# Crystals of space group I4mm and their formation energy, minimum direct gap, density and mean nearest-neighbour distance

The table below lists the formation energy, minimum direct gap, density and mean nearest-neighbour distance of 19 crystals of space group I4mm, calculated with PBE in VASP 6.6.1.

\begin{tabular}{lrrrr}
\hline
crystal & formation energy (eV/atom) & minimum direct gap (eV) & density (g/cm³) & mean nearest-neighbour distance (Å) \\
\hline
Cs5Sr2BiSb2 & -0.56 & 0.2 & 4.204 & 3.783 \\
Pb5Te3SeS & -0.44 & 0.5 & 7.720 & 3.082 \\
Ge4SnTe3Se2 & -0.13 & 0.5 & 5.703 & 2.753 \\
Ge5Te2SeS2 & -0.11 & 0.5 & 5.173 & 2.614 \\
La3YCl4O4 & -3.16 & 4.2 & 5.106 & 2.592 \\
La3LuCl4O4 & -3.12 & 4.2 & 5.752 & 2.574 \\
YBiTeO2 & -1.93 & 1.4 & 7.573 & 2.515 \\
ScBiSeO2 & -1.89 & 1.9 & 7.096 & 2.380 \\
Sr2CaHf2O7 & -3.26 & 3.9 & 6.469 & 2.172 \\
ZrHfPb2O6 & -2.54 & 2.7 & 8.792 & 2.149 \\
CaLaInO4 & -2.47 & 3.6 & 5.568 & 2.137 \\
ZnSnO2 & -1.31 & 1.2 & 5.387 & 2.120 \\
YAlInN3 & -0.67 & 0.9 & 6.071 & 2.100 \\
YScPdO4 & -2.47 & 0.9 & 5.834 & 2.094 \\
YGaPbO4 & -2.12 & 1.6 & 7.428 & 2.075 \\
SrCaTi2O6 & -3.14 & 2.0 & 4.321 & 2.020 \\
SrScGaO4 & -2.50 & 3.4 & 4.980 & 1.963 \\
LaMgAlO4 & -2.47 & 2.5 & 4.885 & 1.892 \\
WMo2TeO12 & -1.69 & 1.1 & 5.137 & 1.864 \\
\hline
\end{tabular}

- Ge5Te2SeS2 has the highest formation energy, -0.11 eV/atom, and Sr2CaHf2O7 the lowest, -3.26 eV/atom.
- Where the minimum direct gap is larger, the formation energy is usually lower.
- Not every pair follows this. For ScBiSeO2 and YScPdO4 the minimum direct gap is 1.9 eV and 0.9 eV, and the formation energy is -1.89 eV/atom and -2.47 eV/atom, so ScBiSeO2 has the larger minimum direct gap but the higher formation energy.
- Likewise, CaLaInO4 has a larger minimum direct gap than SrCaTi2O6 (3.6 eV and 2.0 eV), while its formation energy is higher (-2.47 eV/atom and -3.14 eV/atom).